### Crystals of three elements: volume per atom and band gap

What follows is a table of volume per atom and band gap for 18 crystals of three elements, computed with r2SCAN+D3(BJ) in the unnamed code. Unlike the other columns, the mean atomic mass is simply worked out from the formula and is not a computed result.

| crystal | structure | volume per atom (Å³) | mean atomic mass (u) | band gap (eV) |
|---|---|---|---|---|
| Ta2AsP | Pc | 16.3 | 116.9 | 0.00 |
| Mo5Te2Se8 | Cm | 21.6 | 91.1 | 0.96 |
| Cu2AgRh | Heusler | 13.2 | 84.5 | 0.00 |
| Ba2SrO3 | Cmcm | 19.1 | 68.4 | 3.06 |
| ZrSeS | P6_3mc | 24.4 | 67.4 | 1.00 |
| MoSn3S8 | P-6m2 | 21.4 | 59.0 | 0.00 |
| CaMg3Se4 | Cm | 27.9 | 53.6 | 3.25 |
| SrClF | P4/nmm | 19.5 | 47.4 | 6.49 |
| CaGaO | P4/nmm | 15.8 | 41.9 | 0.00 |
| AlInO3 | R32 | 10.5 | 38.0 | 3.31 |
| CaRu2O6 | P-31m | 12.3 | 37.6 | 0.00 |
| SrTiO3 | P6_3/mmc | 12.2 | 36.7 | 2.25 |
| B5Sb3N8 | P3m1 | 11.7 | 33.2 | 0.00 |
| SiGeO4 | P6_3mc | 18.6 | 27.5 | 5.16 |
| GaB2N3 | R32 | 10.8 | 22.2 | 1.08 |
| Mg2SiO4 | P-3m1 | 10.3 | 20.1 | 5.72 |
| Li2SO4 | P2_1/c | 11.4 | 15.7 | 7.04 |
| H8C16S3 | P2_12_12_1 | 11.1 | 11.0 | 2.96 |

On the whole, the mean atomic mass goes up with the volume per atom: where the volume per atom is larger, the mean atomic mass is mostly higher too. Compare CaMg3Se4 with Ta2AsP: the volume per atom is 27.9 Å³ for CaMg3Se4 and 16.3 Å³ for Ta2AsP, so CaMg3Se4 has the larger volume per atom. Even so, its mean atomic mass of 53.6 u is lower than the 116.9 u of Ta2AsP. Among the 3 crystals that contain selenium, the volume per atom averages 24.6 Å³, while the other crystals average 14.3 Å³.